Calculated mean nearest-neighbour distance and density of crystals of space group C2/c

PET-OMat-S calculations in UPET give the mean nearest-neighbour distance and density shown below for 8 crystals of space group C2/c. Only the mean atomic mass is not a calculated quantity, as it is set by the formula.

| crystal | mean atomic mass (u) | mean nearest-neighbour distance (Å) | density (g/cm³) |
|---|---|---|---|
| Co2Ir | 103.4 | 2.54 | 14.166 |
| Co2Os | 102.7 | 2.51 | 14.529 |
| KNiS2 | 40.5 | 2.44 | 2.862 |
| LiInW2O8 | 51.5 | 1.92 | 7.044 |
| ZnGeO3 | 37.2 | 1.81 | 4.940 |
| K2CO3 | 23.0 | 1.79 | 2.309 |
| CaZnSi2O6 | 25.8 | 1.75 | 3.691 |
| Ag2CO3 | 46.0 | 1.57 | 5.200 |

Values of mean nearest-neighbour distance run from 1.57 Å (Ag2CO3) up to 2.54 Å (Co2Ir). Crystals whose mean atomic mass is higher tend to have a larger mean nearest-neighbour distance as well. One case against the tendency is Ag2CO3 versus ZnGeO3: mean atomic mass 46.0 u against 37.2 u, but mean nearest-neighbour distance 1.57 Å against 1.81 Å, so the mean nearest-neighbour distance of Ag2CO3 is smaller.